**Crystals of space group P-3m1: densities**

I calculated the densities of 9 crystals of space group P-3m1 with PBE in VASP 6.6.1, and the table below lists the results. Unlike the other columns, the mean atomic mass is not computed but read off the formula.

```
crystal	mean atomic mass (u)	density (g/cm³)
KNbO2	41.0	5.17
Ge2Cl	60.2	3.45
Ce2HfO6	61.6	8.08
MgCd3O2	65.6	7.16
ScTa2N3	74.8	11.35
SrWN2	74.9	9.45
Nd2ScCl2	80.9	4.50
Cs3O2	86.1	4.31
Cs2ZnAs2	96.2	3.62
```

I get the lowest density for Ge2Cl (3.45 g/cm³) and the highest density for ScTa2N3 (11.35 g/cm³). I checked whether the density tracks the mean atomic mass, and in this set it does not in any clear way.